# Table of ionisation energy, band gap and electron affinity for films that contain oxygen

The table lists 6 films that contain oxygen with their ionisation energy, band gap and electron affinity. All values were calculated with B3LYP in the unnamed plane-wave code. The structures used here come from an earlier relaxation with PBE.

| crystal | crystal structure | film | ionisation energy (eV) | band gap (eV) | electron affinity (eV) |
|---|---|---|---|---|---|
| TaAlN2O(010) | Cc | 12.2 Å | 6.0 | 2.667 | 3.296 |
| HfTiO4(100) | C2/m | 6.1 Å | 6.7 | 3.755 | 2.954 |
| TiO2(001) | Pnma | 18.1 Å | 7.7 | 4.260 | 3.478 |
| Zr3HfO8(010) | Immm | 10.4 Å | 8.2 | 4.394 | 3.779 |
| V2Cd2O7(110) | C2/m | 5.5 Å | 8.5 | 4.358 | 4.144 |
| CO2(001) | P4_12_12 | 4.2 Å | 10.6 | 7.557 | 3.018 |

Of all crystals here, CO2(001) has the largest band gap. Its value is 7.557 eV. The smallest band gap belongs to TaAlN2O(010), with 2.667 eV. As a rule, the band gap is larger where the ionisation energy is higher. The rule does not always hold. Compare V2Cd2O7(110) and Zr3HfO8(010): ionisation energy 8.5 eV and 8.2 eV, band gap 4.358 eV and 4.394 eV. Here the crystal with the higher ionisation energy has the smaller band gap, against the trend.